## Computed change in volume per atom and maximum atomic spin moment of selected point defects in crystals that contain oxygen

Table contents: change in volume per atom and maximum atomic spin moment of 15 point defects in crystals that contain oxygen, from PBE calculations performed with Quantum ESPRESSO 7.5.

```
crystal,crystal structure,defect,change in volume (%),max. spin moment of an atom (μB)
FeBO3,R-3c,"Zn-doped, cell of 40 atoms",0.087,3.733
Ti3NiO6,R3,"Mg-doped, cell of 40 atoms",-0.018,1.105
MgZn3O4,P-43m,16.7% Cu,-0.390,0.562
SrTi2PbO6,Pmm2,16.7% N,2.391,0.553
YTaO4,P2/c,6.25% N,0.492,0.483
MgGeO3,C2/c,25% Li,-0.050,0.343
Cs2BiSbO4,C2,12.5% N,1.763,0.329
CaRh2O4,spinel,6.25% F,-0.142,0.241
SiO2,P4_12_12,12.5% Sb,5.827,0.203
MgCO3,R-3c,12.5% B,0.653,0.164
ZrO2,P4_2/nmc,"Sb-doped, cell of 24 atoms",1.480,0.141
HfO2,P2_1/c,"H-doped, cell of 24 atoms",-0.509,0.119
TiSiO4,C2,4.17% F,1.247,0.115
HfGeO4,I4_1/a,25% Al,-0.155,0.106
HfGe2SnO8,I-4,"Al-doped, cell of 48 atoms",-0.009,0.095
```

The data give no consistent trend linking maximum atomic spin moment to change in volume per atom. The maximum atomic spin moment of Zn-doped FeBO3, 3.733 μB, is the maximum of the set. The minimum, 0.095 μB, belongs to Al-doped HfGe2SnO8.